**Band gap and shear modulus of crystals that contain sodium**

Here 7 crystals that contain sodium appear with their band gap and shear modulus, each computed with PBE using the unnamed code. Band gaps calculated with PBE are usually smaller than measured ones.

| crystal | structure | band gap (eV) | shear modulus (GPa) |
|---|---|---|---|
| Na3TlTe3 | Pm-3m | 0.0 | 6 |
| Na2Se | P6_3/mmc | 1.1 | 6 |
| Na2Zn | I4/mcm | 0.0 | 7 |
| NaSc3HgSbAs3 | R3m | 0.2 | 13 |
| NaCl | rock salt | 5.0 | 14 |
| Na6AgAuO4 | Cmmm | 1.7 | 15 |
| Na2TiMoO6 | P4/mmm | 0.0 | 96 |

The band gap and the shear modulus show no clear relation in this table.